**Calculated band gap, mean nearest-neighbour distance and density of crystals that contain fluorine**

The 10 crystals that contain fluorine in the table were treated with PBEsol in Quantum ESPRESSO 7.5, and their band gap, mean nearest-neighbour distance and density are given as calculated.

| crystal | band gap (eV) | mean nearest-neighbour distance (Å) | density (g/cm³) |
|---|---|---|---|
| CsHfF3 (cubic perovskite) | 0.00 | 2.373 | 7.263 |
| Sr2Ti2Bi2OF2 (I4/mmm) | 0.00 | 2.421 | 6.924 |
| Cs2AuF4 (I4/mmm) | 0.00 | 2.388 | 5.900 |
| Cs2InAgF6 (Fm-3m) | 1.91 | 2.338 | 5.480 |
| Sr2SbF (P4/mmm) | 0.00 | 2.760 | 4.596 |
| NaCoF3 (Cmcm) | 0.00 | 2.077 | 4.132 |
| LiMnF3 (P2_13) | 1.76 | 1.961 | 3.489 |
| CaMgF4 (Cmmm) | 6.74 | 2.042 | 2.929 |
| LiF (CsCl type) | 7.81 | 2.180 | 2.699 |
| MgF2 (P6_3/mmc) | 5.57 | 1.922 | 2.635 |

Ordered by band gap, the crystals fall roughly into the reverse order of density. One departure from this trend concerns Cs2InAgF6 and NaCoF3. Although the band gap of Cs2InAgF6 is larger (1.91 eV versus 0.00 eV), its density is higher (5.480 g/cm³ versus 4.132 g/cm³). With PBEsol, calculated band gaps are usually smaller than the measured values.